## Calculated transverse speed of sound, shear modulus and density of crystals of space group I4/mmm that contain copper

Calculations with PBEsol, performed in Quantum ESPRESSO 7.5, provide the transverse speed of sound, shear modulus and density of the 9 crystals of space group I4/mmm that contain copper shown below. Unlike the other columns, the mean atomic mass is derived from the formula rather than from the calculations.

```
crystal,transverse speed of sound (km/s),mean atomic mass (u),shear modulus (GPa),density (g/cm³)
Al3Cu,2.977,36.12,36.10,4.08
Ti4Al3Cu,3.700,41.99,62.85,4.59
ScCu2Si2,3.713,45.64,73.57,5.34
SrCu2Si2,3.396,54.18,61.74,5.36
SrCu2Se2,1.928,74.53,23.83,6.41
BaCu2Se2,1.929,84.47,25.31,6.80
TlCu2S2,1.726,79.12,21.49,7.21
CuAuSn,1.702,126.41,34.32,11.85
Hf2Cu,2.173,140.18,60.89,12.90
```

There is a general tendency for the transverse speed of sound to be higher when the shear modulus is higher. Against this tendency, the transverse speed of sound of CuAuSn is lower than that of SrCu2Se2, 1.702 km/s as opposed to 1.928 km/s, even though CuAuSn has the higher shear modulus of the two (34.32 GPa as opposed to 23.83 GPa). Although the shear modulus of SrCu2Si2 (61.74 GPa) is close to that of Hf2Cu (60.89 GPa), the two crystals differ markedly in transverse speed of sound, with 3.396 km/s and 2.173 km/s.